Listed here are the minimum direct gap and density of 11 crystals that contain selenium, each value calculated with GFN1-xTB in tblite.

```
crystal     structure  minimum direct gap (eV)  density (g/cm³)
HfTi3Se8           Cm                      0.2             5.66
Zr3HfSe8        P-43m                      0.5             6.33
W2Mo2Se3S5       P3m1                      0.7             7.33
WMoSe2S2          R3m                      1.3             7.64
WMo3TeSe7        P3m1                      1.3             8.14
WMoSe4           Pmma                      1.4             8.53
W2Mo2SeS7          Pm                      1.5             6.86
W2Se3S           P2/m                      1.6             9.60
WSeS             Imm2                      1.8             9.14
W3SeS5             Cm                      1.8             8.48
WSe2              R3m                      2.0            10.09
```

Crystals with a larger minimum direct gap mostly have a higher density as well. I note W2Mo2SeS7 and WMo3TeSe7 as one departure from the rule. The minimum direct gap of W2Mo2SeS7 (1.5 eV) is larger than that of WMo3TeSe7 (1.3 eV), and still its density, 6.86 g/cm³, is lower than 8.14 g/cm³. The minimum direct gap of WSe2, 2.0 eV, is the largest in the table, and that of HfTi3Se8, 0.2 eV, is the smallest.